**Crystals of space group Fm-3m: lattice parameter a and density**

For 7 crystals of space group Fm-3m, lattice parameter a and density were calculated with CP2K 2026.2 at the revPBE+D3(BJ) level, and the results are collected below.

| crystal | a (Å) | density (g/cm³) |
|---|---|---|
| Cs2LuAgI6 | 11.97 | 5.1 |
| Rb2InAgBr6 | 11.00 | 4.4 |
| Rb3Bi | 9.04 | 4.2 |
| Cs2InAgCl6 | 10.59 | 3.9 |
| Rb2InAgCl6 | 10.46 | 3.5 |
| K3Bi | 8.54 | 3.5 |
| K2InAgCl6 | 10.38 | 3.1 |

Looking across the table, lattice parameter a and density tend to rise together, although the trend is not strict. The trend does not hold for Rb2InAgCl6 and Rb3Bi. Although Rb2InAgCl6 has the larger lattice parameter a (10.46 Å against 9.04 Å), its density is lower: 3.5 g/cm³ against 4.2 g/cm³. Among these crystals, Cs2LuAgI6 has the highest density (5.1 g/cm³) and K2InAgCl6 the lowest (3.1 g/cm³).